**Defect formation energy, maximum shift of a host atom, outward shift of the neighbours and gap between filled and empty levels of point defects in crystals that contain cadmium**

For 6 point defects in crystals that contain cadmium we calculated the defect formation energy, maximum shift of a host atom, outward shift of the neighbours and gap between filled and empty levels with LDA, using CP2K. The results are collected in the table below.

```
crystal      crystal structure                                                defect  defect formation energy (eV)  max. shift of a host atom (Å)  mean outward shift of neighbours (Å)  gap between filled and empty levels (eV)
Mg5ZnCdSe7                Imm2            Se vacancy (site 2 of 7), cell of 27 atoms                          2.80                            1.1                                  -0.3                                     0.633
MgZn2Cd2Te5                R3m  Te vacancy (next to 1 Mg and 3 Zn), cell of 29 atoms                          3.39                            1.0                                  -0.3                                     0.939
Zn5Cd5Te8S2                 Cm            Cd vacancy (site 4 of 5), cell of 39 atoms                          1.97                            0.4                                  -0.3                                     0.000
CdSbS2Br                  C2/m                          Br vacancy, cell of 29 atoms                          2.98                            0.3                                   0.3                                     0.000
CdPbSeS                    R3m                          Se vacancy, cell of 27 atoms                          2.14                            0.2                                   0.0                                     0.043
Cd4SeS3                   P3m1      Se-on-S antisite (site 2 of 3), cell of 32 atoms                          0.30                            0.1                                   0.1                                     0.620
```

Averaged over the 3 crystals that contain zinc, the outward shift of the neighbours is -0.3 Å, compared with 0.1 Å for the remaining crystals. The table shows an inverse tendency between outward shift of the neighbours and maximum shift of a host atom. A larger outward shift of the neighbours mostly comes with a smaller maximum shift of a host atom. When the Br vacancy in CdSbS2Br and the Se vacancy in CdPbSeS are compared, the tendency is reversed: the Br vacancy in CdSbS2Br has the larger outward shift of the neighbours, 0.3 Å against 0.0 Å, yet its maximum shift of a host atom is larger, 0.3 Å against 0.2 Å. We consider neutral defects only, and the energies assume atoms are exchanged with the pure elements.